**Calculated band gaps for crystals that contain phosphorus**

Values of band gaps for 10 crystals that contain phosphorus. They were calculated in VASP with PBE0. Structures were relaxed with PBEsol before these calculations. Unlike the other columns, the mean atomic mass is derived from the formula.

```
crystal               band gap (eV)  mean atomic mass (u)
Lu4PN3 (Pm-3m)                 0.60                  96.6
In2AsP (P3m1)                  1.54                  83.9
AlGa3P4 (P-4m2)                2.96                  45.0
Al3SbAsP (C222_1)              2.37                  51.4
LuNiP (half-Heusler)           1.59                  88.2
Al3AsP2 (Imm2)                 2.85                  36.3
Al7SbAs2P4 (Cm)                2.05                  41.7
Ga3Sb2P (Imm2)                 1.67                  80.6
Ga4As3P (Pc)                   2.43                  66.8
GaInAsP (R3m)                  1.31                  72.6
```

A larger band gap mostly goes with a lower mean atomic mass in this table. Compare LuNiP with GaInAsP. LuNiP has the larger band gap (1.59 eV against 1.31 eV), but its mean atomic mass is higher (88.2 u against 72.6 u). The largest band gap is that of AlGa3P4, at 2.96 eV. The smallest band gap is that of Lu4PN3, at 0.60 eV. Not every crystal here is known to be makeable. Some are only hypothetical.